Crystals of space group P2/m that contain carbon and their calculated lattice parameter a, lattice parameter b and transverse speed of sound

This table reports calculated lattice parameter a, lattice parameter b and transverse speed of sound for 12 crystals of space group P2/m that contain carbon. The calculations were made with PET-OMat-S in UPET 0.3.1.

```
crystal    a (Å)  b (Å)  transverse speed of sound (km/s)
CrMoTe2C2   5.53   3.15                               2.9
CrMoSe2C2   5.10   3.07                               3.4
Ta8NbWC10   5.48   3.16                               3.6
CaGa2C2     4.20   3.27                               3.6
TaNbW2C4    5.40   3.14                               3.6
TiWCN       5.09   2.94                               3.7
VWCN        4.96   2.88                               3.9
ZrHf2C2N    5.67   3.28                               4.0
TaNb2C3     5.51   3.18                               4.1
Zr6CN5      5.65   3.26                               4.4
TiTaNb2C4   5.45   3.15                               4.4
HfTi2MoC4   5.40   3.12                               4.8
```

The transverse speed of sound ranges from 2.9 km/s for CrMoTe2C2 to 4.8 km/s for HfTi2MoC4. Across this set, the lattice parameter a gives no reliable indication of the transverse speed of sound. A similar lattice parameter a need not mean a similar transverse speed of sound. TaNbW2C4 and TiTaNb2C4 have lattice parameters a of 5.40 Å and 5.45 Å, but transverse speeds of sound of 3.6 km/s and 4.4 km/s. Taking the 3 crystals that contain titanium as a group, I obtain a mean transverse speed of sound of 4.3 km/s, against 3.7 km/s for all other entries.